Computed elastic constant C33, Poisson's ratio and Young's modulus for crystals that contain arsenic

For 19 crystals that contain arsenic, we calculated elastic constant C33, Poisson's ratio and Young's modulus with PET-OMat-S in UPET 0.3.1. The results are in the table.

\begin{tabular}{lrrrr}
\hline
crystal & structure & C33 (GPa) & Poisson's ratio & Young's modulus (GPa) \\
\hline
TaAs & WC type & 327 & 0.2503 & 252 \\
B4SbAsP2 & R3m & 317 & 0.1645 & 261 \\
AlIn6As2N5 & R3m & 164 & 0.3597 & 74 \\
Al3AsP2 & P3m1 & 153 & 0.2576 & 111 \\
Hf3As2S3 & P-62m & 142 & 0.3310 & 97 \\
Li2Zn2AsP & R3m & 133 & 0.1705 & 117 \\
BeAl2SiAs4 & I-42m & 119 & 0.2265 & 115 \\
AlGa2In3As6 & P31m & 113 & 0.2593 & 74 \\
Ca4As2O & I4/mmm & 106 & 0.2090 & 99 \\
AlInSbAs & P3m1 & 104 & 0.2735 & 66 \\
Ga2InSbAs2 & P3m1 & 99 & 0.2696 & 64 \\
Ga2InAs2P & I-4m2 & 92 & 0.2621 & 85 \\
SrMg2AsP & P3m1 & 87 & 0.2039 & 89 \\
Ga2InSbAs2 & I-4m2 & 76 & 0.2557 & 72 \\
CaLi3MnAs3 & R-3 & 73 & 0.2849 & 54 \\
Mg4PbAs2P2 & P4/mmm & 69 & 0.3255 & 40 \\
NaZnAs & P4/nmm & 60 & 0.2546 & 50 \\
MnCdAsCl & R3m & 46 & 0.3884 & 22 \\
K4MgAsP & R3m & 34 & 0.2645 & 21 \\
\hline
\end{tabular}

Where the elastic constant C33 is higher, the Young's modulus is usually higher too. Compare AlIn6As2N5 and Ca4As2O. AlIn6As2N5 has a higher elastic constant C33 (164 GPa, against 106 GPa for Ca4As2O), but a lower Young's modulus (74 GPa, against 99 GPa). These calculations do not show whether all of these crystals can be made. Some exist only on paper.